The table below lists the mean nearest-neighbour distance and surface energy of 9 films that contain lutetium, all calculated with PET-OMAD-S in UPET 0.3.1.

```
crystal         crystal structure    film  mean nearest-neighbour distance (Å)  surface energy (J/m²)
Lu2Si2O7(110)                C2/m  10.6 Å                               1.7337                   0.80
LuNbO4(110)              I4_1/amd   7.6 Å                               1.9016                   0.43
LuYO3(11-20)                P-3m1   5.4 Å                               2.1528                   1.36
LuCuS2(11-20)                P3m1   3.8 Å                               2.2933                   0.57
LuYPCl(11-20)                 R3m   3.9 Å                               2.5988                   0.95
LuS(110)                rock salt  11.3 Å                               2.6172                   0.74
LiLu2Pt(110)              Heusler   9.6 Å                               2.8588                   1.16
LuIn3(111)             Cu3Au type  10.4 Å                               3.1380                   0.66
BaLu2Zr(11-20)              P-6m2   6.9 Å                               3.2317                   0.66
```

For these crystals, the mean nearest-neighbour distance and the surface energy seem to vary independently of each other. Of the crystals in the table, LuYO3(11-20) has the highest surface energy, at 1.36 J/m², and LuNbO4(110) has the lowest surface energy, at 0.43 J/m².